Here we look at 10 crystals of two elements. The table shows their mean nearest-neighbour distance, maximum zone-centre phonon frequency without LO shift and Fermi velocity. We calculated these values with vdW-DF-C09, using SIESTA.

```
crystal	structure	mean nearest-neighbour distance (Å)	max. phonon at Γ, no LO shift (cm⁻¹)	mean Fermi velocity (×10⁵ m/s)
AgPb	CsCl type	3.109	95.8	11.46
InAg	CsCl type	2.980	115.1	12.08
TiSn	NiAs type	2.800	267.5	2.88
TaIr3	Cu3Au type	2.752	182.0	6.13
PdAs2	I4/mmm	2.717	160.3	7.63
TiGe	NiAs type	2.611	326.3	3.22
TiSe2	CdI2 type	2.550	308.0	4.02
NbS2	CdI2 type	2.475	402.0	4.77
NiSi2	fluorite	2.350	334.5	6.92
TiN	rock salt	2.111	542.3	7.33
```

- A pattern appears when we sort by maximum zone-centre phonon frequency without LO shift. As the maximum zone-centre phonon frequency without LO shift becomes higher, the mean nearest-neighbour distance mostly becomes smaller. Some crystals may break the pattern.
- Here is one exception. The maximum zone-centre phonon frequency without LO shift of TiSn is 267.5 cm⁻¹, and that of PdAs2 is 160.3 cm⁻¹. So TiSn has the higher maximum zone-centre phonon frequency without LO shift. But the mean nearest-neighbour distance of TiSn is larger: 2.800 Å, compared with 2.717 Å for PdAs2.
- The mean nearest-neighbour distance is largest for AgPb. Its value is 3.109 Å. The mean nearest-neighbour distance is smallest for TiN. Its value is 2.111 Å.